For 7 crystals that contain copper, the volume per atom, formation energy and minimum direct gap were computed at the rev-vdW-DF2 level with VASP. The values are given in the table. The mean atomic mass in the table was obtained directly from the formula and not from the calculations.

| crystal | structure | volume per atom (Å³) | formation energy (eV/atom) | mean atomic mass (u) | minimum direct gap (eV) |
|---|---|---|---|---|---|
| Cu2SO4 | P2/c | 13.0 | -0.893 | 32 | 1.02 |
| MgCu2F12 | P-4m2 | 13.2 | -1.322 | 25 | 0.19 |
| CuC2N3 | Cmcm | 13.4 | 0.280 | 22 | 2.36 |
| CuBiHN | R3m | 13.8 | 0.678 | 72 | 0.43 |
| CuBiNCl | R3m | 17.7 | 0.111 | 80 | 0.65 |
| CuBiTeCl2 | Cmcm | 25.6 | -0.566 | 94 | 1.25 |
| InCuBr4 | C2/m | 27.0 | -0.822 | 83 | 0.36 |

The volume per atom ranged from 13.0 Å³ for Cu2SO4 to 27.0 Å³ for InCuBr4. A larger volume per atom was, as a rule, accompanied by a higher mean atomic mass. Against this tendency, the volume per atom of CuC2N3 (13.4 Å³) exceeded that of Cu2SO4 (13.0 Å³), while the mean atomic mass of CuC2N3, at 22 u, was lower than that of Cu2SO4, at 32 u.